**Crystals of four elements and their mean nearest-neighbour distance, minimum direct gap and density**

Listed here are 10 crystals of four elements with their mean nearest-neighbour distance, minimum direct gap and density, calculated with optB88-vdW in SIESTA 5.4.2.

<table>
<tr><th>crystal</th><th>mean nearest-neighbour distance (Å)</th><th>minimum direct gap (eV)</th><th>density (g/cm³)</th></tr>
<tr><td>GeBiSbS4 (Cm)</td><td>2.694</td><td>0.3</td><td>5.12</td></tr>
<tr><td>YTaIBr7 (P1)</td><td>2.586</td><td>1.2</td><td>4.79</td></tr>
<tr><td>BaSrFeH6 (F-43m)</td><td>1.875</td><td>1.3</td><td>4.27</td></tr>
<tr><td>YTaBr7Cl (P1)</td><td>2.545</td><td>1.4</td><td>4.56</td></tr>
<tr><td>BaMgFeH6 (F-43m)</td><td>1.830</td><td>1.5</td><td>3.81</td></tr>
<tr><td>BaCdFeH6 (F-43m)</td><td>1.830</td><td>1.5</td><td>5.22</td></tr>
<tr><td>AlAgMo2O8 (P2/c)</td><td>1.872</td><td>1.8</td><td>5.40</td></tr>
<tr><td>Ba2ZrTiO6 (P4/mmm)</td><td>2.199</td><td>2.3</td><td>6.04</td></tr>
<tr><td>Li2TaVO6 (R3)</td><td>1.866</td><td>2.5</td><td>5.57</td></tr>
<tr><td>Sr2NbGaO6 (Fm-3m)</td><td>2.156</td><td>3.2</td><td>5.69</td></tr>
</table>

The minimum direct gap is largest for Sr2NbGaO6 and smallest for GeBiSbS4. Crystals with a larger minimum direct gap mostly have a higher density as well. For BaMgFeH6 and GeBiSbS4 the order is not as expected. BaMgFeH6 has a larger minimum direct gap (1.5 eV against 0.3 eV) and a lower density (3.81 g/cm³ against 5.12 g/cm³). Averaged over the 4 crystals that contain oxygen, the minimum direct gap is 2.5 eV. The other crystals average 1.2 eV.